Crystals that contain manganese, with calculated degree of spin polarisation near the Fermi level, density of states near the Fermi level, net spin moment per atom and Fermi velocity

Calculations with r2SCAN in Quantum ESPRESSO gave the degree of spin polarisation near the Fermi level, density of states near the Fermi level, net spin moment per atom and Fermi velocity shown here. The table contains 9 crystals that contain manganese. The crystal structures had been relaxed with PBEsol before these calculations.

```json
[
  {"crystal": "MnPt", "structure": "P4/mmm", "degree of spin polarisation (%)": 5.16, "DOS within 0.2 eV of the Fermi level (states/eV per atom)": 0.231, "net moment per atom (μB)": 2.27, "mean Fermi velocity (×10⁵ m/s)": 10.285},
  {"crystal": "MnS", "structure": "rock salt", "degree of spin polarisation (%)": 37.41, "DOS within 0.2 eV of the Fermi level (states/eV per atom)": 0.275, "net moment per atom (μB)": 2.42, "mean Fermi velocity (×10⁵ m/s)": 5.358},
  {"crystal": "Mn2NiPt", "structure": "P4/mmm", "degree of spin polarisation (%)": 3.24, "DOS within 0.2 eV of the Fermi level (states/eV per atom)": 0.315, "net moment per atom (μB)": 2.24, "mean Fermi velocity (×10⁵ m/s)": 7.654},
  {"crystal": "MnN", "structure": "rock salt", "degree of spin polarisation (%)": 41.54, "DOS within 0.2 eV of the Fermi level (states/eV per atom)": 0.355, "net moment per atom (μB)": 1.82, "mean Fermi velocity (×10⁵ m/s)": 7.444},
  {"crystal": "MnFeCo2", "structure": "P2/m", "degree of spin polarisation (%)": 39.34, "DOS within 0.2 eV of the Fermi level (states/eV per atom)": 0.428, "net moment per atom (μB)": 2.45, "mean Fermi velocity (×10⁵ m/s)": 5.033},
  {"crystal": "MnZn", "structure": "CsCl type", "degree of spin polarisation (%)": 44.80, "DOS within 0.2 eV of the Fermi level (states/eV per atom)": 0.500, "net moment per atom (μB)": 1.83, "mean Fermi velocity (×10⁵ m/s)": 5.856},
  {"crystal": "Mn3Si", "structure": "Fm-3m", "degree of spin polarisation (%)": 59.70, "DOS within 0.2 eV of the Fermi level (states/eV per atom)": 0.573, "net moment per atom (μB)": 1.77, "mean Fermi velocity (×10⁵ m/s)": 2.631},
  {"crystal": "MnFeCoNi", "structure": "P4mm", "degree of spin polarisation (%)": 57.68, "DOS within 0.2 eV of the Fermi level (states/eV per atom)": 0.717, "net moment per atom (μB)": 2.12, "mean Fermi velocity (×10⁵ m/s)": 3.541},
  {"crystal": "ScMnCoMo", "structure": "P4mm", "degree of spin polarisation (%)": 33.00, "DOS within 0.2 eV of the Fermi level (states/eV per atom)": 1.177, "net moment per atom (μB)": 0.74, "mean Fermi velocity (×10⁵ m/s)": 2.001}
]
```

As a rule, a higher Fermi velocity comes with a lower density of states near the Fermi level. The trend is clear but not strict. MnN and MnS go against this tendency. MnN has the higher Fermi velocity of the two (7.444 ×10⁵ m/s against 5.358 ×10⁵ m/s). Yet its density of states near the Fermi level is higher (0.355 states/eV per atom against 0.275 states/eV per atom). Split the table by whether the crystals contain cobalt. The 3 that do have a mean density of states near the Fermi level of 0.774 states/eV per atom. The others average 0.375 states/eV per atom. The highest density of states near the Fermi level in the table belongs to ScMnCoMo, at 1.177 states/eV per atom. The lowest belongs to MnPt, at 0.231 states/eV per atom.